Maximum atomic spin moment and density of states near the Fermi level for a set of point defects in crystals that contain cobalt

This table gives the maximum atomic spin moment and density of states near the Fermi level of 14 point defects in crystals that contain cobalt, as obtained from WC calculations carried out in SIESTA 5.4.2. We did not relax the structures again. They had already been relaxed with PBEsol.

| crystal | crystal structure | defect | max. spin moment of an atom (μB) | DOS within 0.4 eV of the Fermi level (states/eV per atom) |
|---|---|---|---|---|
| CoPtO2 | R-3m | Fe-doped, cell of 28 atoms | 0.806 | 0.4 |
| CoWSi4 | P4/mmm | Co interstitial, cell of 25 atoms | 0.000 | 0.4 |
| Sr2Co2O5 | P4/mmm | 5% N | 2.230 | 0.6 |
| CsCoCl3 | P6_3/mmc | Fe-doped, cell of 30 atoms | 3.612 | 0.6 |
| CoCu5 | R-3m | Co vacancy, cell of 23 atoms | 1.524 | 0.7 |
| FeCoNiPd | Pmmm | 25% Cu | 2.980 | 0.7 |
| Co4Cu3 | P3m1 | 12.5% Ni | 1.593 | 0.8 |
| Fe2Co3Cu3 | P-4m2 | 8.33% Ni | 2.678 | 0.8 |
| Co5Cu | P-62m | 25% Ni | 1.596 | 0.9 |
| Ti5In2CoN2 | I4/mmm | 20% Zr | 0.790 | 0.9 |
| Co5Pd | Cm | Co vacancy (site 4 of 5), cell of 35 atoms | 1.771 | 1.0 |
| Fe4CoNiPt2 | Amm2 | 12.5% Ga | 2.677 | 1.0 |
| CoNiCu | P3m1 | 25% Li | 1.570 | 1.0 |
| CoNiPt | P4/nmm | 25% Pd | 1.758 | 1.2 |

Among the crystals in the table, Fe-doped CsCoCl3 has the largest maximum atomic spin moment (3.612 μB) and the Co interstitial in CoWSi4 has the smallest maximum atomic spin moment (0.000 μB). We find no clear connection between the maximum atomic spin moment and the density of states near the Fermi level for these crystals. Averaged over the 3 crystals that contain iron, the maximum atomic spin moment is 2.778 μB. For the others, the mean is 1.568 μB.